Computed elastic constant C11 and elastic constant C13 of some crystals that contain yttrium

Here we compare 7 crystals that contain yttrium by their elastic constant C11 and elastic constant C13. The values are not measured but calculated, with SevenNet-0 in SevenNet. Unlike the other columns, the mean atomic mass was not calculated but taken from the formula.

```
crystal	structure	C11 (GPa)	mean atomic mass (u)	C13 (GPa)
LaYGa2O6	P-3m1	191.80	46	136
YGa2InN4	P-42m	162.28	50	104
LuYO2F2	R3m	231.27	56	94
YAlNi4	P-6m2	200.29	58	97
YTiAl2O6	P-3m1	243.68	29	148
Y3GaN4	R-3m	228.73	49	102
LuYSn6	P4/mmm	58.90	122	56
```

As a rule, though not always, the crystals whose elastic constant C13 is higher are those whose mean atomic mass is lower. Compare YGa2InN4 with Y3GaN4. The elastic constant C13 of YGa2InN4 is 104 GPa, that of Y3GaN4 102 GPa, and yet the mean atomic mass of YGa2InN4 (50 u) is higher than that of Y3GaN4 (49 u). No crystal in the table exceeds YTiAl2O6 in elastic constant C13, which reaches 148 GPa there, and none falls below LuYSn6, at 56 GPa.